The following table gathers 17 crystals of four elements, together with their volume per atom and band gap as calculated at the LAK level in VASP 6.6.1. Only the mean atomic mass stands apart here, as it is obtained from the formula and not from the calculations.

| crystal | mean atomic mass (u) | volume per atom (Å³) | band gap (eV) |
|---|---|---|---|
| KLaTeS (R3m) | 84 | 34.583 | 2.104 |
| La2ZnAgSb4 (P-4m2) | 117 | 28.204 | 0.000 |
| Mg3Cd3Se5S (P31m) | 70 | 27.799 | 2.139 |
| AlGaIn2P4 (P3m1) | 56 | 23.761 | 1.465 |
| Y3Sc3FeP2 (Amm2) | 58 | 21.813 | 0.000 |
| SnPbBi2O6 (Pmm2) | 84 | 17.609 | 1.234 |
| Hf5W3Si6Ge2 (Pmm2) | 110 | 17.221 | 0.000 |
| SrTiBi2O6 (R32) | 65 | 16.855 | 0.995 |
| Ta4PtSnC4 (P3m1) | 109 | 16.305 | 0.000 |
| WMoSi2Ge2 (Cmmm) | 80 | 14.468 | 0.000 |
| Ti2TaNi2Si3 (Pm) | 60 | 14.342 | 0.000 |
| Nb3Al2Mo3C4 (P-3m1) | 56 | 13.293 | 0.000 |
| ZrCo6SiGe5 (P6mm) | 64 | 13.179 | 0.000 |
| Zr2HfTiO8 (P-1) | 45 | 12.371 | 2.936 |
| CaSnB2O6 (R-3) | 28 | 11.115 | 4.850 |
| HfAl2PbO6 (P4/mmm) | 54 | 10.259 | 2.701 |
| AlB2PN2 (P3m1) | 18 | 9.684 | 0.783 |

As for the volume per atom, the two ends of the range are marked by KLaTeS with 34.583 Å³ and by AlB2PN2 with 9.684 Å³. On the whole, the volume per atom rises along with the mean atomic mass: where the mean atomic mass is higher, the volume per atom is usually larger too. Not every pair follows the trend. Compare WMoSi2Ge2 and AlGaIn2P4: the mean atomic mass is 80 u for WMoSi2Ge2 and 56 u for AlGaIn2P4, while the volume per atom is 14.468 Å³ and 23.761 Å³, so here the volume per atom is smaller for the crystal whose mean atomic mass is higher.